Computed minimum direct gaps for crystals that contain sulfur

The table below collects the minimum direct gaps for 7 crystals that contain sulfur, computed with PBEsol0 in PySCF. Just so it's clear where the structures come from, they had been relaxed with r2SCAN beforehand, not with the method used for these values. Keep in mind that the mean atomic mass is not an output of the calculations, because the formula fixes it.

```
crystal      structure  minimum direct gap (eV)  mean atomic mass (u)
MgS          rock salt                      5.4                 28.18
BaS          rock salt                      4.1                 84.70
Rb2S      antifluorite                      4.0                 67.67
ZnS           wurtzite                      3.8                 48.72
CdS           wurtzite                      2.6                 72.23
Pb3Se2S          P-3m1                      1.2                135.27
Cd3TeSeS          P3m1                      1.2                 95.98
```

Broadly, crystals with a higher mean atomic mass have a smaller minimum direct gap, though not every pair follows this. Take BaS and ZnS, though. The mean atomic mass of BaS is higher, 84.70 u to 48.72 u, but its minimum direct gap, at 4.1 eV, is larger than the 3.8 eV of ZnS.